Results for crystals that contain sulfur: band gap and formation energy

For 7 crystals that contain sulfur, the band gap and formation energy were calculated with PBEsol, using Quantum ESPRESSO, and are collected in the following table. No calculation was needed for the mean atomic mass, since it follows from the formula.

\begin{tabular}{lrrrr}
\hline
crystal & structure & mean atomic mass (u) & band gap (eV) & formation energy (eV/atom) \\
\hline
CdHg5S6 & P31m & 109 & 0.000 & -0.251 \\
SnS & P4\_2/mmc & 75 & 0.000 & -0.181 \\
NbCuS3 & C2/m & 51 & 0.000 & -0.569 \\
Cd5Se2S3 & I-4m2 & 82 & 0.681 & -0.595 \\
Zn3Cd2Se4S & R3m & 77 & 0.731 & -0.625 \\
Zn2InCuS4 & I-42m & 55 & 0.774 & -0.668 \\
Na2TaNbS6 & R3 & 51 & 1.361 & -1.027 \\
\hline
\end{tabular}

The band gap and the formation energy broadly run in opposite directions: the crystals with a larger band gap mostly have a lower formation energy.